# Calculated volume per atom and formation energy of crystals that contain ruthenium

We calculate the volume per atom and formation energy of 15 crystals that contain ruthenium with LDA, using SIESTA 5.4.2, and collect the values in the table below.

<table>
<tr><th>crystal</th><th>structure</th><th>volume per atom (Å³)</th><th>formation energy (eV/atom)</th></tr>
<tr><td>Ca2TiRuO6</td><td>Pmm2</td><td>11.154</td><td>-2.930</td></tr>
<tr><td>Hf2TiRuN4</td><td>Pmmm</td><td>10.354</td><td>-1.788</td></tr>
<tr><td>Ru3WO8</td><td>Pmmm</td><td>10.374</td><td>-1.720</td></tr>
<tr><td>Hf3Co2RuB3</td><td>Amm2</td><td>11.615</td><td>-0.795</td></tr>
<tr><td>PdPt2RuSi4</td><td>Pm</td><td>14.265</td><td>-0.702</td></tr>
<tr><td>Al4Ni2AgRu</td><td>P4/mmm</td><td>12.729</td><td>-0.519</td></tr>
<tr><td>Co2Ni2RuSi10</td><td>R3m</td><td>12.901</td><td>-0.505</td></tr>
<tr><td>CoNi3RuSi10</td><td>Imm2</td><td>13.011</td><td>-0.495</td></tr>
<tr><td>Ni2Ru2SiGe3</td><td>Pm</td><td>13.397</td><td>-0.341</td></tr>
<tr><td>Ni2PdRuGe4</td><td>Pm</td><td>13.990</td><td>-0.328</td></tr>
<tr><td>Ru3Si2</td><td>P-3m1</td><td>13.554</td><td>-0.294</td></tr>
<tr><td>Co5RuW2</td><td>Amm2</td><td>11.414</td><td>-0.166</td></tr>
<tr><td>Al12CuRu</td><td>Amm2</td><td>15.314</td><td>-0.124</td></tr>
<tr><td>PtRu3</td><td>P-6m2</td><td>13.568</td><td>0.001</td></tr>
<tr><td>Ag4Ru</td><td>I4/m</td><td>15.562</td><td>0.438</td></tr>
</table>

The volume per atom is largest for Ag4Ru, at 15.562 Å³, and smallest for Hf2TiRuN4, at 10.354 Å³. Where the volume per atom is larger, the formation energy is mostly higher too. The tendency does not hold for PdPt2RuSi4 and Co5RuW2. With 14.265 Å³ against 11.414 Å³, PdPt2RuSi4 has the larger volume per atom, yet its formation energy is lower: -0.702 eV/atom against -0.166 eV/atom.

Some of these crystals exist only on paper, and calculations of this kind do not show which of them can be made.